Below are 15 point defects in crystals that contain phosphorus with their defect formation energy and maximum gap near the Fermi level. Every value comes from an LDA calculation in CP2K.

```
crystal,crystal structure,defect,defect formation energy (eV),max. gap near the Fermi level (eV)
AsP,–,"As-on-P antisite (site 3 of 3), sheet, cell of 36 atoms",-0.3,0.408
CuP2,P2_1/c,"H interstitial, cell of 25 atoms",1.0,0.300
AlB3As2P2,R3m,"Al-on-As antisite (3-fold site), cell of 32 atoms",2.3,0.209
GaP,zinc blende,"P vacancy, cell of 31 atoms",2.8,0.811
GaAlP2,P-4m2,"Ga vacancy, cell of 31 atoms",4.5,1.180
Al4As3P,R3m,"P-on-As antisite (site 1 of 3), cell of 32 atoms",-0.3,1.355
GaInAsP,R3m,"As vacancy, +1.5% biaxial strain in the (0001) plane, cell of 27 atoms",1.9,0.466
AlP,wurtzite,"P-on-Al antisite, cell of 36 atoms",1.6,0.561
Al2AsP,P-4m2,"As vacancy, cell of 31 atoms",3.9,0.346
GaIn5P6,P-4m2,"Ga-on-In antisite (site 3 of 3), cell of 24 atoms",-0.3,0.563
Al5SbAs3P,R3m,"Sb-on-P antisite, cell of 40 atoms",0.9,0.241
ZnGeP2,I-42d,"Ge vacancy, cell of 31 atoms",4.1,0.811
Ga2In2AsP3,R3m,"P-on-As antisite, cell of 32 atoms",-0.2,0.238
Al2In3As4P,R3m,"P-on-As antisite (next to 4 In), cell of 30 atoms",-0.1,0.490
Ga2AsP,P-4m2,"P-on-As antisite, cell of 32 atoms",-0.2,1.054
```

The maximum gap near the Fermi level ranges from 0.209 eV for the Al-on-As antisite in AlB3As2P2 to 1.355 eV for the P-on-As antisite in Al4As3P. No clear connection between the maximum gap near the Fermi level and the defect formation energy appears among these crystals. Each defect is neutral. Atoms removed or added are exchanged with the pure elements, and the energies refer to this exchange.